# Formation energy and minimum direct gap across crystals that contain iodine

The formation energy and minimum direct gap in this table come from r2SCAN+D3(BJ) calculations in GPAW 26.7.0 and cover 14 crystals that contain iodine.

| crystal | structure | formation energy (eV/atom) | minimum direct gap (eV) |
|---|---|---|---|
| Au5HI4 | I4/mmm | 0.01 | 0.3 |
| In2SbI | P6_3mc | -0.24 | 1.1 |
| CuI | zinc blende | -0.33 | 1.7 |
| BiTeI | P3m1 | -0.53 | 1.5 |
| SbAsI6 | R3 | -0.56 | 2.2 |
| BiSbS2I2 | Pmn2_1 | -0.61 | 2.0 |
| Mg2SbI | R3m | -0.65 | 0.7 |
| BiSbI6 | P312 | -0.73 | 2.2 |
| Bi2S2ICl | Pmn2_1 | -0.75 | 2.3 |
| PbI2 | P3m1 | -1.01 | 2.6 |
| KGeI3 | cubic perovskite | -1.02 | 0.4 |
| RbGeI3 | cubic perovskite | -1.07 | 0.5 |
| TaI2Cl2 | Immm | -1.25 | 1.4 |
| ZrI4 | P2/c | -1.38 | 2.2 |

Knowing the formation energy of a crystal here tells you little about its minimum direct gap. For PbI2 the formation energy is -1.01 eV/atom and for KGeI3 it is -1.02 eV/atom, nearly the same, while the minimum direct gap is 2.6 eV for PbI2 and 0.4 eV for KGeI3. The largest minimum direct gap in the table belongs to PbI2 (2.6 eV), the smallest to Au5HI4 (0.3 eV). Mean minimum direct gap: 2.0 eV for the 4 crystals that contain bismuth, 1.3 eV for all others.